Films with (110) faces: band gap and electron affinity

Below are band gap and electron affinity for 11 films with (110) faces. Every value comes from PBE+D3(BJ) calculations done in Quantum ESPRESSO 7.5. Before these calculations, all crystal structures had been relaxed with PBEsol.

```
crystal       crystal structure                     film  band gap (eV)  electron affinity (eV)
SrCaSbI(110)             P4/mmm                   13.2 Å          0.361                   3.157
BAs(110)            zinc blende                    6.8 Å          0.441                   4.801
InSb(110)           zinc blende                   13.9 Å          0.557                   3.919
InAs(110)                     –   9 Å, As at the surface          0.861                   4.019
AgCl(110)                     –  10 Å, Ag at the surface          0.916                   4.522
CdSe(110)           zinc blende                    6.4 Å          1.493                   4.072
BaS(110)              rock salt                   11.2 Å          1.638                   2.068
AlCuTe2(110)              I-42d                    4.2 Å          1.729                   3.672
RbH(110)              rock salt                   10.5 Å          2.197                   0.954
CsI(110)              rock salt                    8.1 Å          3.300                   1.681
RbCl(110)             CsCl type                   11.0 Å          4.312                   1.160
```

The largest electron affinity in the table belongs to BAs(110) (4.801 eV), the smallest electron affinity to RbH(110) (0.954 eV). As a rule, though with exceptions, the electron affinity is smaller in crystals whose band gap is larger. Not every pair follows the tendency. The band gap of AgCl(110) is larger than that of SrCaSbI(110) (0.916 eV versus 0.361 eV), while its electron affinity of 4.522 eV is larger than the 3.157 eV of SrCaSbI(110). A further pair goes against the trend as well. Compared with InSb(110), CdSe(110) has the larger band gap, 1.493 eV against 0.557 eV, but its electron affinity, at 4.072 eV, is larger than the 3.919 eV of InSb(110).